Results for point defects in crystals that contain nitrogen: density of states near the Fermi level, distance to the site's neighbours and change in volume per atom

Below are 15 point defects in crystals that contain nitrogen. Their density of states near the Fermi level, distance to the site's neighbours and change in volume per atom come from calculations with PBEsol, run in VASP 6.6.1.

```
crystal   crystal structure                      defect  DOS within 0.4 eV of the Fermi level (states/eV per atom)  mean distance to neighbours (Å)  change in volume (%)
Hf3CN2                P-3m1                    16.7% Pb                                                       0.18                           2.8556                  10.6
Zr2CN                    Pm                      25% Cl                                                       0.35                           2.5625                   5.0
ZrHfCN                  R3m  Se-doped, cell of 28 atoms                                                       0.26                           2.5196                   4.5
NbMoN2                 Imm2                     12.5% S                                                       0.42                           2.3814                   6.0
WN                  WC type                      25% Sb                                                       0.36                           2.3592                  10.4
Zr2HfN3                Immm                     16.7% O                                                       0.34                           2.3327                   0.2
TaNbN                    Cm                     11.1% S                                                       0.49                           2.3038                   3.5
TaMoN2                P-3m1  Sn-doped, cell of 36 atoms                                                       0.33                           2.2847                   2.0
Zr2N               P4_2/mnm   O-doped, cell of 24 atoms                                                       0.50                           2.2675                  -0.2
TiN               rock salt  Ce-doped, cell of 32 atoms                                                       0.42                           2.2552                   4.5
ZrHf5N6                P2/m                     16.7% C                                                       0.27                           2.2505                   1.3
Ti2TaWN4               P3m1   O-doped, cell of 32 atoms                                                       0.39                           2.1963                   0.2
WMoN2                  P3m1                    12.5% Ta                                                       0.36                           2.1515                   0.5
HfMoN2                  P-6                    11.1% Zr                                                       0.20                           2.1106                   0.1
Ti2InN             P6_3/mmc   O-doped, cell of 32 atoms                                                       0.53                           2.1105                  -0.1
```

The largest change in volume per atom in this set belongs to Hf3CN2 with 16.7% Pb, and the smallest change in volume per atom belongs to O-doped Zr2N. Their values are 10.6 % and -0.2 %. Most crystals with a larger change in volume per atom also have a larger distance to the site's neighbours. This is a tendency, not a strict rule.

Not every pair fits. Compare Ce-doped TiN (change in volume per atom 4.5 %, distance to the site's neighbours 2.2552 Å) with Zr2HfN3 with 16.7% O (change in volume per atom 0.2 %, distance to the site's neighbours 2.3327 Å). The change in volume per atom is larger for Ce-doped TiN, and yet the distance to the site's neighbours is smaller. For the change in volume per atom, a mean of 6.7 % holds for the 3 crystals that contain carbon, and a mean of 2.4 % for the others.